### Elastic constant C33, minimum optical phonon frequency and elastic constant C44 across crystals that contain aluminium

Listed here are 9 crystals that contain aluminium, each with its elastic constant C33, minimum optical phonon frequency and elastic constant C44 as calculated in UPET 0.3.1 at the PET-OMAD-S+D3(BJ) level.

```
crystal      structure  C33 (GPa)  min. optical phonon at Γ (cm⁻¹)  C44 (GPa)
AlGa2In3As6      P-4m2       89.7                               39      38.54
AlGa2As2P        I-4m2      108.3                               70      50.29
Al5As2P3           R3m      150.7                               51      34.16
AlGeP             P3m1      155.5                               65      36.54
NaAlSi2N4          I-4      190.4                              245     125.88
Al4B3As6N          R3m      241.1                               30      30.31
LiAlSi2N4          I-4      263.8                              357     178.29
AlBAsN             R3m      334.1                              150      65.62
AlCuSi2N4          I-4      334.8                              153     144.92
```

Of all the crystals in the table, LiAlSi2N4 has the highest minimum optical phonon frequency at 357 cm⁻¹, while Al4B3As6N has the lowest at 30 cm⁻¹. The elastic constant C44 and the minimum optical phonon frequency broadly move together here, with a higher elastic constant C44 typically paired with a higher minimum optical phonon frequency. One exception to this is AlGa2In3As6, which has a higher elastic constant C44 than Al5As2P3 (38.54 GPa against 34.16 GPa), yet its minimum optical phonon frequency of 39 cm⁻¹ is lower than the 51 cm⁻¹ of Al5As2P3. Splitting the table helps here: the 3 crystals that contain silicon reach a mean minimum optical phonon frequency of 252 cm⁻¹, and the remaining ones 68 cm⁻¹.

The calculations cannot confirm that all of these crystals can be produced, and some of them have so far existed only on paper.